Calculated values for films that contain silicon: work function and density of states near the Fermi level

The table that follows gives calculated values of work function and density of states near the Fermi level for 9 films that contain silicon. All calculations were run in SIESTA with LDA. For the structures themselves, a prior relaxation with PBE was used.

```
crystal         crystal structure    film  work function (eV)  DOS within 0.2 eV of the Fermi level (states/eV per atom)
YVSi2(010)                 Pmc2_1  10.7 Å                3.00                                                       0.86
TiSi(010)                    Pnma  11.0 Å                3.96                                                       0.58
Ta2Si(101)                 I4/mcm   9.8 Å                3.99                                                       0.84
TaSi2(0001)                P6_222  13.2 Å                4.33                                                       0.65
Ni2SiGe(010)               Pmc2_1  11.5 Å                4.46                                                       0.51
CoRuSi2(100)                 P2_1  13.8 Å                4.60                                                       0.59
TiNiSi(100)                  Pnma  12.3 Å                4.68                                                       0.61
IrRuSi4(11-20)               R-3m   6.0 Å                4.84                                                       0.45
W2MoSi6(001)                 Immm   9.7 Å                4.90                                                       0.51
```

The work function ranges from 3.00 eV for YVSi2(010) to 4.90 eV for W2MoSi6(001). The table shows a general tendency for the density of states near the Fermi level to decrease with increasing work function, even if individual crystals depart from it. A comparison of TaSi2(0001) with TiSi(010) runs the other way. With 4.33 eV against 3.96 eV, the work function of TaSi2(0001) is larger, while its density of states near the Fermi level, 0.65 states/eV per atom against 0.58 states/eV per atom, is higher. A close match in work function does not guarantee a similar density of states near the Fermi level. For TiSi(010) and Ta2Si(101), the work function is 3.96 eV and 3.99 eV, whereas the density of states near the Fermi level is 0.58 states/eV per atom and 0.84 states/eV per atom.